Listed here are 7 point defects in crystals that contain chromium with their gap between filled and empty levels and maximum atomic spin moment, each obtained from a PBE+U calculation in VASP. Before these calculations, all structures were relaxed with PBEsol.

```
crystal   crystal structure                                                                             defect  gap between filled and empty levels (eV)  max. spin moment of an atom (μB)
CrAgS2                  R3m  S vacancy (6-fold site), −2% biaxial strain in the (0001) plane, cell of 27 atoms                                       0.5                               3.3
Cr2CdS4              spinel                                                                           12.5% Co                                       0.0                               3.2
LiTiCrO4               Imma                                                       Cr vacancy, cell of 27 atoms                                       0.8                               2.1
NaCrO2                 R-3m                                                          F-doped, cell of 28 atoms                                       0.4                               3.3
CrGeTe3                   –                                                                      25% Al, sheet                                       0.6                               3.6
CrBO3                  R-3c                                                         Sn-doped, cell of 40 atoms                                       0.0                               3.2
NaCrS2                 R-3m                 Cl-doped, −3% biaxial strain in the (0001) plane, cell of 28 atoms                                       0.0                               3.4
```

Averaged over the 3 crystals that contain sulfur, the gap between filled and empty levels is 0.2 eV, compared with 0.5 eV for all others. Here, maximum atomic spin moment seems unrelated to gap between filled and empty levels.